Effective electron mass and minimum direct gap of crystals of three elements

The effective electron mass and minimum direct gap below are computed values. We got them with PBE in GPAW 26.7.0, for 11 crystals of three elements. Before these runs, the structures had already been relaxed, using r2SCAN.

```
crystal   structure  electron mass (mₑ)  minimum direct gap (eV)
Ta2Pb3O8         C2                 0.8                    3.205
SnSiO4          I-4                 0.6                    3.608
BPO4            I-4                 0.6                    7.839
Cs3AuSe    P6_3/mmc                 0.6                    1.883
SnSiO4         Pmma                 0.5                    2.283
Si3Ge3N8         Cc                 0.4                    3.591
Sr2Br2O        Cmmm                 0.4                    3.654
Mg2PCl        P-6m2                 0.3                    1.234
Pb2TeS         Pmm2                 0.2                    0.545
Mg3TeSe2     P6_3mc                 0.2                    1.635
Mg4Se3S5         P1                 0.2                    0.325
```

Put the minimum direct gap next to the effective electron mass. Mostly, when one goes up, so does the other. But look at Sr2Br2O and Cs3AuSe. Sr2Br2O has the larger minimum direct gap, 3.654 eV against 1.883 eV. Yet its effective electron mass is smaller: 0.4 mₑ against 0.6 mₑ. One more case is SnSiO4 (I-4) against Ta2Pb3O8. The minimum direct gap goes 3.608 eV for SnSiO4 (I-4) and 3.205 eV for Ta2Pb3O8. The effective electron mass goes 0.6 mₑ for SnSiO4 (I-4) and 0.8 mₑ for Ta2Pb3O8. So SnSiO4 (I-4) has the larger minimum direct gap, but its effective electron mass is smaller. Mean minimum direct gap: 4.118 eV for the 5 crystals that contain oxygen, 1.536 eV for the others.